# Crystals of space group P4/mmm: calculated minimum optical phonon frequency and volume per atom

Calculations with PBEsol in the unnamed plane-wave code supply the minimum optical phonon frequency and volume per atom of 16 crystals of space group P4/mmm, and the table collects the results.

\begin{tabular}{lrr}
\hline
crystal & min. optical phonon at Γ (cm⁻¹) & volume per atom (Å³) \\
\hline
FeNi & 213.5 & 10.762 \\
ZrNbN2 & 159.3 & 11.129 \\
Al2CoCu & 157.2 & 12.058 \\
NbV3 & 156.1 & 14.153 \\
RuW & 146.8 & 14.544 \\
Ti2NbAl5 & 132.0 & 15.746 \\
Ti2AlIr & 129.5 & 15.149 \\
Al3NiCu2 & 121.8 & 12.451 \\
Al5Co4Ru & 99.9 & 11.678 \\
CdPd5Se & 87.8 & 15.939 \\
Al5CoRu4 & 87.2 & 12.843 \\
Ba2ZrHfO6 & 79.0 & 14.493 \\
BaGe2PbO6 & 51.7 & 11.639 \\
Hg3BN3 & 22.9 & 14.132 \\
Li5ZrAs2N & -105.4 & 14.906 \\
BaTi2SnO6 & -171.0 & 12.190 \\
\hline
\end{tabular}

The minimum optical phonon frequency ranges from -171.0 cm⁻¹ for BaTi2SnO6 up to 213.5 cm⁻¹ for FeNi, so these two crystals mark the lowest and the highest minimum optical phonon frequency in the table. In this table, the minimum optical phonon frequency and the volume per atom show no clear relation to each other.

Any mode listed here with a negative frequency is in fact imaginary, and so the structure, in the form tabulated, is not a stable one.